The values below are calculated with PBEsol in GPAW and cover the density of states near the Fermi level and defect formation energy of 10 point defects in crystals that contain copper.

```
crystal     crystal structure                                                defect  DOS within 0.4 eV of the Fermi level (states/eV per atom)  defect formation energy (eV)
CuAgRu                   I4mm                      C interstitial, cell of 28 atoms                                                        0.8                          3.69
Al4Cu4PdSn                 Cm                     Sn interstitial, cell of 31 atoms                                                        0.3                          2.81
ZrCu4Ag                 F-43m                   Cu-on-Zr antisite, cell of 24 atoms                                                        0.5                          2.16
NiCu7                   Fm-3m                          Ni vacancy, cell of 31 atoms                                                        0.4                          1.41
Al4CuAu                  Cccm                   Al-on-Cu antisite, cell of 36 atoms                                                        0.3                          0.57
SrCuSb               P6_3/mmc                          Cu vacancy, cell of 23 atoms                                                        0.1                          0.30
TaAl10Cu                  R-3  Al vacancy (next to 9 Al and 3 Cu), cell of 35 atoms                                                        0.4                          0.30
Al3NiCuPt              I4/mmm                          Cu vacancy, cell of 23 atoms                                                        0.3                          0.13
Nb2AlCu                  Pmmm                      H interstitial, cell of 33 atoms                                                        0.6                         -0.55
Cu2NF                   P-4m2                           N vacancy, cell of 31 atoms                                                        0.4                         -1.40
```

Knowing the defect formation energy of a crystal here says little about its density of states near the Fermi level. The density of states near the Fermi level ranges from 0.1 states/eV per atom for the Cu vacancy in SrCuSb to 0.8 states/eV per atom for the C interstitial in CuAgRu.

We treat the defects as neutral and take the pure elements as the reservoirs for exchanged atoms.